### Films that contain tungsten: mean nearest-neighbour distance and density of states near the Fermi level

This entry collects the mean nearest-neighbour distance and density of states near the Fermi level of 14 films that contain tungsten. The values are results of PBEsol calculations performed with the unnamed code.

| crystal | crystal structure | film | mean nearest-neighbour distance (Å) | DOS within 0.2 eV of the Fermi level (states/eV per atom) |
|---|---|---|---|---|
| TiWSi2Ge2(110) | F222 | 8.2 Å | 2.5247 | 0.58 |
| VW3(010) | Cmmm | 6.7 Å | 2.6354 | 1.01 |
| TaWN2(010) | Cm | 7.6 Å | 1.9777 | 0.36 |
| Ta2NbW5(100) | I4/mmm | 4.5 Å | 2.6204 | 1.26 |
| Ti2ReWSi2(10-10) | – | 8 Å, W at the surface | 2.4873 | 0.89 |
| TiW(100) | Cmmm | 4.7 Å | 2.6061 | 1.06 |
| AlW2Ge3(101) | – | 12 Å, Al at the surface | 2.6116 | 0.56 |
| TiW2CN2(11-20) | P-6m2 | 8.6 Å | 2.0815 | 0.52 |
| W3Si5Ge(100) | Fmm2 | 9.1 Å | 2.5227 | 0.54 |
| W2Mo9(111) | – | 10 Å, W at the surface | 2.5656 | 0.69 |
| TiWO4(100) | Pmma | 3.9 Å | 1.8485 | 0.19 |
| Nb3W3Se2O10(100) | – | 10 Å, Se at the surface | 2.0515 | 0.52 |
| WMoC(001) | P2_12_12 | 6.0 Å | 2.0650 | 0.68 |
| ThWB4(010) | Cmmm | 9.6 Å | 2.0294 | 0.43 |

The mean nearest-neighbour distance ranges from 1.8485 Å for TiWO4(100) to 2.6354 Å for VW3(010). Taken as a whole, the table shows a higher density of states near the Fermi level for crystals whose mean nearest-neighbour distance is larger. An exception is found in AlW2Ge3(101) and Ti2ReWSi2(10-10). The mean nearest-neighbour distance of AlW2Ge3(101) is larger (2.6116 Å against 2.4873 Å), but its density of states near the Fermi level, at 0.56 states/eV per atom, is lower than that of Ti2ReWSi2(10-10), at 0.89 states/eV per atom. Although the mean nearest-neighbour distance of Ta2NbW5(100) (2.6204 Å) is close to that of AlW2Ge3(101) (2.6116 Å), their densities of states near the Fermi level differ markedly: 1.26 states/eV per atom against 0.56 states/eV per atom.